We calculated the effective hole mass, volume per atom, band gap and effective electron mass of 14 crystals of 5 elements with PBE in VASP, and the table summarizes the results. Keep in mind that volumes from PBE tend to be slightly larger than measured ones, which makes the densities slightly too low.

```
crystal,structure,hole mass (mₑ),volume per atom (Å³),band gap (eV),electron mass (mₑ)
Al3Ga2Sb2As2P,Cm,0.30,25.48,0.308,0.067
MgZnCd3Te4Se,C222,0.20,33.16,0.875,0.086
MgZn2CdTe3Se,Pm,0.49,30.66,0.895,0.098
Mg2ZnCdTe2Se2,Cmm2,0.31,30.03,1.250,0.130
Mg3Zn3Hg2Se4S4,P1,0.31,24.59,1.097,0.130
Mg5CdTe3Se2S,Cm,0.54,30.27,1.386,0.195
RbHf2AlS4O2,Cmmm,0.77,20.91,0.583,0.238
CsYCdTe2Se,Cmcm,0.41,36.44,1.547,0.320
Cs2Y2Cd2Te5Se,Amm2,0.40,37.75,1.507,0.352
YScAlInN4,Pm,2.28,12.52,1.381,0.401
CdHgSb2S4Cl2,Pmn2_1,1.45,24.89,1.423,0.403
MgAl3InCdS8,R3m,1.31,20.47,1.869,0.404
Na2ZrAlBO6,R3m,1.85,13.30,3.010,0.490
Sr2Bi2BrClO4,Amm2,2.86,21.58,3.243,0.642
```

Cs2Y2Cd2Te5Se has the largest volume per atom in the table (37.75 Å³), and YScAlInN4 the smallest (12.52 Å³). The effective hole mass and the volume per atom tend to move in opposite directions here: a larger effective hole mass usually comes with a smaller volume per atom. The trend does not hold for Mg5CdTe3Se2S and Mg3Zn3Hg2Se4S4. The effective hole mass is 0.54 mₑ for Mg5CdTe3Se2S and 0.31 mₑ for Mg3Zn3Hg2Se4S4, while the volume per atom is 30.27 Å³ and 24.59 Å³ respectively, so the volume per atom of Mg5CdTe3Se2S is larger. The 6 crystals that contain tellurium have a mean volume per atom of 33.05 Å³, compared with 20.47 Å³ for the others.